Listed are 11 films with (101) faces with their density of states near the Fermi level and mean nearest-neighbour distance, as calculated in CP2K with PBE.

```
crystal        crystal structure                    film  DOS within 0.2 eV of the Fermi level (states/eV per atom)  mean nearest-neighbour distance (Å)
Ni2CuRu(101)                   –  8 Å, Ru at the surface                                                        1.5                               2.4405
CoMo(101)                      –  8 Å, Co at the surface                                                        1.3                               2.5446
TiAl(101)                 P4/mmm                  13.9 Å                                                        1.1                               2.7855
NiW2(101)                 I4/mmm                   8.9 Å                                                        0.8                               2.5467
CuO(101)                       –   8 Å, O at the surface                                                        0.7                               1.8879
Cu3SeO2(101)                   –  8 Å, Se at the surface                                                        0.6                               2.0027
Al4CuRh(101)                   –  8 Å, Rh at the surface                                                        0.4                               2.4613
WGe2(101)                 I4/mmm                   9.3 Å                                                        0.4                               2.6644
Al4CuPt(101)              P4/mmm                  13.4 Å                                                        0.4                               2.5113
Hf3AlGe2(101)                  –  8 Å, Al at the surface                                                        0.4                               2.7089
Pt2Si(101)                I4/mmm                   9.8 Å                                                        0.3                               2.4251
```

The largest mean nearest-neighbour distance was found for TiAl(101), at 2.7855 Å. The smallest mean nearest-neighbour distance was that of CuO(101), at 1.8879 Å. Sorting by density of states near the Fermi level gave no clear order in mean nearest-neighbour distance.